### The minimum optical phonon frequency, maximum zone-centre phonon frequency without LO shift and volume per atom of crystals that contain aluminium

Here we look at 15 crystals that contain aluminium. For each one, the table gives the minimum optical phonon frequency, maximum zone-centre phonon frequency without LO shift and volume per atom, calculated with PET-OMAD-S using UPET.

```
crystal      structure  min. optical phonon at Γ (cm⁻¹)  max. phonon at Γ, no LO shift (cm⁻¹)  volume per atom (Å³)
Zn2AlAg2As        P4mm                            25.65                                 249.2                16.865
HfAlNi2        Heusler                           116.85                                 282.8                13.667
Al2O3              R3m                           223.01                                 860.8                 9.125
Al3PN2          Cmc2_1                           167.91                                 668.9                13.003
Sc4AlGa3N8          Pm                           112.91                                 708.0                12.418
AlIn4Sb4As         R3m                            28.05                                 309.0                32.165
TaAl2W5          P-4m2                           103.65                                 335.3                15.490
HfAlRu3N3        P-6m2                           −74.75                                 636.6                11.541
Al2B3AsN4           Cm                           126.98                                1004.5                 9.007
YAlIn2N4        I4/mmm                          −289.28                                 592.5                12.118
Al2GaIn2Sb5         Cm                            39.20                                 306.7                31.046
Hf3AlN2           Immm                           −53.20                                 517.6                14.406
AlGa2SbAs2        Imm2                            63.43                                 348.5                24.709
Al2AsP           P2_13                            84.44                                 412.4                19.765
AlBP2            P-4m2                           168.32                                 654.2                15.673
```

Crystals with a higher maximum zone-centre phonon frequency without LO shift mostly have a smaller volume per atom. Al2AsP and HfAlNi2 go against this. With 412.4 cm⁻¹, Al2AsP has the higher maximum zone-centre phonon frequency without LO shift (for HfAlNi2 it is 282.8 cm⁻¹), but the volume per atom of Al2AsP, 19.765 Å³, is larger than that of HfAlNi2, 13.667 Å³. The volume per atom runs from 9.007 Å³ for Al2B3AsN4 up to 32.165 Å³ for AlIn4Sb4As. The 3 crystals that contain antimony have a mean volume per atom of 29.307 Å³. For the others, the mean is 13.590 Å³.

Phonon tables like this one list imaginary frequencies as negative values. Whenever one appears, the structure is not stable in this form.